**Calculated effective electron mass and band gap for crystals of four elements**

Listed here are 10 crystals of four elements, each with its effective electron mass and band gap as calculated in VASP at the r2SCAN level. The crystal structures used here had been relaxed beforehand with r2SCAN+rVV10.

| crystal | electron mass (mₑ) | band gap (eV) |
|---|---|---|
| GeBi3SbTe7 (P3m1) | 0.164 | 0.66 |
| Pb4Bi4Te5Se5 (Pm) | 0.228 | 0.87 |
| GeBi3SbS7 (P3m1) | 0.257 | 0.85 |
| GaBAsP (R3m) | 0.308 | 0.94 |
| ScGeBiTe4 (R3m) | 0.357 | 0.90 |
| Ga3AsSeS2 (Cm) | 0.368 | 0.34 |
| W4Te3Se4S (Pm) | 0.485 | 1.00 |
| Mg2ZnGe3O6 (Pm) | 0.543 | 1.39 |
| TaSn2BiO6 (Pmm2) | 0.642 | 1.87 |
| Sr2TaBiO6 (Pmm2) | 2.555 | 2.06 |

Of all the crystals in the table, Sr2TaBiO6 has the largest effective electron mass at 2.555 mₑ, while GeBi3SbTe7 has the smallest at 0.164 mₑ. On the whole, the band gap follows the effective electron mass: where the effective electron mass is larger, the band gap tends to be larger too. One exception to this is Ga3AsSeS2, which has a larger effective electron mass than Pb4Bi4Te5Se5 (0.368 mₑ against 0.228 mₑ), yet its band gap of 0.34 eV is smaller than the 0.87 eV of Pb4Bi4Te5Se5. Taken as a group, the 3 crystals that contain oxygen have a mean effective electron mass of 1.247 mₑ, the others one of 0.310 mₑ.

These results say nothing about whether every crystal listed here can be synthesised, and some are known only from calculations.